Computed distance to the site's neighbours, substitution energy and maximum gap near the Fermi level of point defects in crystals that contain gallium

The table below lists the distance to the site's neighbours, substitution energy and maximum gap near the Fermi level of 15 point defects in crystals that contain gallium. I calculated all values with PBEsol in VASP.

```
crystal	crystal structure	defect	mean distance to neighbours (Å)	substitution energy (eV)	max. gap near the Fermi level (eV)
AlGaCu2O4	P-3m1	Sn-doped, −1.2% biaxial strain in the (0001) plane, cell of 32 atoms	2.06	6.54	0.887
Ga2InP3	P3m1	Zn-doped, cell of 24 atoms	2.36	0.83	1.050
MgScGaO4	R3m	Al-doped, cell of 28 atoms	1.80	0.19	2.889
Ga6AsP5	P3m1	Ge-doped, cell of 36 atoms	2.40	1.50	0.947
Al5GaN6	P3m1	C-doped, cell of 48 atoms	1.95	4.00	2.076
Ga5As4P	R3m	Sb-doped, cell of 30 atoms	2.58	0.63	0.441
GaCuSe2	I-42d	Al-doped, cell of 32 atoms	2.41	-0.57	0.223
AlGaAg2O4	P-3m1	Si-doped, cell of 32 atoms	1.83	-1.39	0.860
Ga2InAsP2	Imm2	Si-doped, cell of 30 atoms	2.46	1.36	0.548
AlGa5As4P2	Pmm2	Ge-doped, cell of 24 atoms	2.44	1.40	0.570
GaAl3N4	P3m1	Zn-doped, cell of 32 atoms	1.99	2.51	3.072
Sc2Ga3InN6	Pm	Al-doped, cell of 24 atoms	2.11	-2.14	0.727
YScGaN3	P3m1	Pb-doped, cell of 24 atoms	2.30	3.13	0.763
GaIn2P3	P3m1	Zn-doped, cell of 24 atoms	2.36	0.44	0.644
ScGa2InN4	Pm	S-doped, cell of 32 atoms	2.44	0.77	1.212
```

As a tendency, the distance to the site's neighbours falls as the maximum gap near the Fermi level rises in this table. Compare S-doped ScGa2InN4 with Al-doped Sc2Ga3InN6. Although S-doped ScGa2InN4 has the larger maximum gap near the Fermi level, 1.212 eV against 0.727 eV, its distance to the site's neighbours of 2.44 Å is larger than that of Al-doped Sc2Ga3InN6, 2.11 Å. The maximum gap near the Fermi level ranges from 0.223 eV for Al-doped GaCuSe2 to 3.072 eV for Zn-doped GaAl3N4.